**Point defects in crystals that contain aluminium compared by maximum atomic spin moment and maximum gap near the Fermi level**

Listed below are 10 point defects in crystals that contain aluminium together with their maximum atomic spin moment and maximum gap near the Fermi level, as calculated in SIESTA 5.4.2 at the LDA level. The geometries used here come from an earlier relaxation with r2SCAN.

| crystal | crystal structure | defect | max. spin moment of an atom (μB) | max. gap near the Fermi level (eV) |
|---|---|---|---|---|
| Al3As2P | I-4m2 | P vacancy, cell of 29 atoms | 0.13 | 1.13 |
| Ga3AlN4 | P-43m | Pb-doped, cell of 32 atoms | 0.16 | 1.39 |
| SrAlGaS4 | P4/nbm | Sn-doped, cell of 28 atoms | 0.20 | 2.00 |
| YAlO3 | R32 | Y interstitial, cell of 41 atoms | 0.30 | 2.48 |
| Mg2AlAgTe4 | I-42m | Sb-doped, cell of 40 atoms | 0.42 | 1.31 |
| AlBO3 | R-3c | Si-doped, cell of 40 atoms | 0.43 | 4.28 |
| ScAl2Ga3N6 | Cm | 5.56% C | 0.63 | 2.04 |
| ScAlN2 | R3m | Al vacancy, cell of 27 atoms | 0.71 | 2.16 |
| BaAl2O4 | P6_322 | P-doped, cell of 42 atoms | 0.74 | 2.70 |
| Na7Al3O8 | P-1 | Al vacancy (site 3 of 3), cell of 35 atoms | 0.83 | 2.57 |

- Of the crystals listed, the Al vacancy in Na7Al3O8 has the largest maximum atomic spin moment (0.83 μB) and the P vacancy in Al3As2P the smallest (0.13 μB).
- As a general trend, a crystal with a larger maximum gap near the Fermi level tends to have a larger maximum atomic spin moment too.
- One case running against this is Sn-doped SrAlGaS4, whose maximum gap near the Fermi level (2.00 eV) exceeds that of Sb-doped Mg2AlAgTe4 (1.31 eV) while its maximum atomic spin moment (0.20 μB) is smaller than that of Sb-doped Mg2AlAgTe4 (0.42 μB).
- Another counter-example is given by the Y interstitial in YAlO3 and ScAl2Ga3N6 with 5.56% C. Although the Y interstitial in YAlO3 has a larger maximum gap near the Fermi level (2.48 eV, against 2.04 eV for ScAl2Ga3N6 with 5.56% C), its maximum atomic spin moment of 0.30 μB is smaller than the 0.63 μB found for ScAl2Ga3N6 with 5.56% C.